### Calculated change in volume per atom and substitution energy for lead-doped crystals that contain arsenic

The table below lists change in volume per atom and substitution energy for 13 lead-doped crystals that contain arsenic, calculated with r2SCAN in VASP 6.6.1.

| crystal | crystal structure | defect | change in volume (%) | substitution energy (eV) |
|---|---|---|---|---|
| CdSnAs2 | I-42d | Pb-doped, cell of 32 atoms | 0.7 | 0.550 |
| AlInAsP | Pm | Pb-doped, cell of 24 atoms | 1.7 | 1.702 |
| GaInAsN | P3m1 | Pb-doped, cell of 36 atoms | 1.8 | 1.331 |
| Ga2InAs2P | P3m1 | Pb-doped, cell of 24 atoms | 2.1 | 1.642 |
| Al3GaSb3As | R3m | Pb-doped, cell of 32 atoms | 2.4 | 1.243 |
| Ga3AgAs2Se2 | P-4m2 | Pb-doped, cell of 32 atoms | 2.6 | 1.500 |
| Al5As3P2 | R3m | Pb-doped, cell of 30 atoms | 2.7 | 2.525 |
| AlGa5As6 | P3m1 | Pb-doped, cell of 36 atoms | 2.7 | 1.789 |
| SrAgAs | P6_3/mmc | Pb-doped, cell of 24 atoms | 3.7 | 1.638 |
| AlGaInAs3 | Pm | Pb-doped, cell of 24 atoms | 3.7 | 1.936 |
| K2NaGaAs2 | C2/c | Pb-doped, cell of 24 atoms | 4.0 | 1.293 |
| AlGa2As3 | P3m1 | Pb-doped, cell of 24 atoms | 4.0 | 1.984 |
| Al3BAs2P2 | P3m1 | Pb-doped, cell of 32 atoms | 5.2 | −0.025 |

Of all entries, Pb-doped Al3BAs2P2 shows the largest change in volume per atom (5.2 %) and Pb-doped CdSnAs2 the smallest (0.7 %). Across these crystals, the change in volume per atom does not follow the substitution energy in any obvious way. The defects are neutral, and their energies are for atoms exchanged with the pure elements.